The table summarizes LDA results from SIESTA 5.4.2 for the density and lattice parameter a of 11 crystals of space group P-6m2 that contain nitrogen.

```
crystal  density (g/cm³)  a (Å)
HfTaN2             15.12   2.99
Zr2VN3              7.14   2.96
WMo3N4             11.23   2.82
CdSiN2              5.09   3.36
B2SbN               4.49   3.32
ZnGeN2              5.61   3.22
HfMoN2             11.91   2.91
Zr2CN               7.13   3.20
WMoN2              13.04   2.82
Hf2CN              13.71   3.15
ScBN2               3.34   3.17
```

In this set the density and the lattice parameter a pull in opposite directions: where the density is higher, the lattice parameter a is mostly smaller. HfTaN2 does not fit this tendency: its density is higher than that of WMo3N4 (15.12 g/cm³ against 11.23 g/cm³), yet its lattice parameter a is larger (2.99 Å against 2.82 Å). A similar case is CdSiN2 compared with ScBN2. Although the density of CdSiN2 is higher (5.09 g/cm³ versus 3.34 g/cm³), its lattice parameter a is larger, at 3.36 Å compared with 3.17 Å. The 3 crystals that contain molybdenum have a mean lattice parameter a of 2.85 Å, compared with 3.17 Å for the rest.